This section looks at 18 crystals with the rock-salt structure. For each of them, the density, lattice parameter a and density of states near the Fermi level were calculated with PBEsol, using Quantum ESPRESSO 7.5.

| crystal | density (g/cm³) | a (Å) | DOS within 0.2 eV of the Fermi level (states/eV per atom) |
|---|---|---|---|
| LaP | 5.282 | 5.978 | 0.13 |
| LaBi | 8.212 | 6.553 | 0.15 |
| TiSi | 3.949 | 5.037 | 0.30 |
| CrTe | 6.702 | 5.625 | 0.45 |
| HgS | 9.513 | 5.456 | 0.46 |
| InSe | 6.588 | 5.803 | 0.48 |
| CuSe | 7.391 | 5.041 | 0.48 |
| HfB | 11.404 | 4.795 | 0.54 |
| YTe | 6.414 | 6.075 | 0.54 |
| GaAs | 6.425 | 5.308 | 0.54 |
| PdSe | 8.738 | 5.204 | 0.57 |
| CoH | 8.197 | 3.649 | 0.60 |
| AgF | 7.253 | 4.880 | 0.64 |
| CuO | 7.248 | 4.177 | 0.71 |
| AuF | 11.981 | 4.929 | 0.82 |
| NiO | 7.224 | 4.095 | 0.93 |
| CuF | 6.123 | 4.474 | 1.07 |
| MoP | 7.174 | 4.898 | 1.18 |

On the whole, the density of states near the Fermi level tends to be lower where the lattice parameter a is larger. YTe and TiSi go against this tendency. YTe has the larger lattice parameter a of the two (6.075 Å against 5.037 Å), but its density of states near the Fermi level (0.54 states/eV per atom) is higher than that of TiSi (0.30 states/eV per atom). For CuF 4.474 Å, AgF 4.880 Å, AuF 4.929 Å, where only one element is replaced by the next one down its group, the lattice parameter a goes up with each step. If the table is split, the 3 crystals that contain copper give a mean lattice parameter a of 4.564 Å, and the remaining crystals give 5.219 Å. Of the crystals in the table, LaBi has the largest lattice parameter a, at 6.553 Å, and CoH has the smallest lattice parameter a, at 3.649 Å.